## Calculated mean nearest-neighbour distance, formation energy and density for crystals of space group Cmmm

LAK calculations in VASP supplied the mean nearest-neighbour distance, formation energy and density of the 14 crystals of space group Cmmm in the following table.

| crystal | mean nearest-neighbour distance (Å) | formation energy (eV/atom) | density (g/cm³) |
|---|---|---|---|
| TiSiO4 | 1.828 | -3.0611 | 4.19 |
| HfSiO4 | 1.847 | -3.2032 | 7.34 |
| TiTa3C4 | 2.227 | -0.7871 | 11.93 |
| Ta3NbC4 | 2.240 | -0.6657 | 12.47 |
| Al4Ni3Pt | 2.524 | -0.7017 | 7.82 |
| WSi | 2.556 | 0.3362 | 12.08 |
| Al4Ni3Ag | 2.559 | -0.4059 | 6.13 |
| W2SiGe | 2.562 | 0.4976 | 12.87 |
| NbSi | 2.609 | -0.2886 | 6.25 |
| TiSi | 2.642 | -0.4298 | 4.28 |
| ZrTiSi2 | 2.644 | -0.4011 | 4.85 |
| VMo | 2.646 | -0.0882 | 8.09 |
| TaW3 | 2.749 | -0.0417 | 18.19 |
| Ta3Ga | 2.811 | -0.1108 | 14.08 |

The mean nearest-neighbour distance ranges from 1.828 Å for TiSiO4 to 2.811 Å for Ta3Ga. On the whole, the formation energy is higher where the mean nearest-neighbour distance is larger. ZrTiSi2 and WSi do not fit the pattern. With 2.644 Å, ZrTiSi2 has a larger mean nearest-neighbour distance than WSi with 2.556 Å, yet the formation energy of ZrTiSi2 (-0.4011 eV/atom) is lower than that of WSi (0.3362 eV/atom).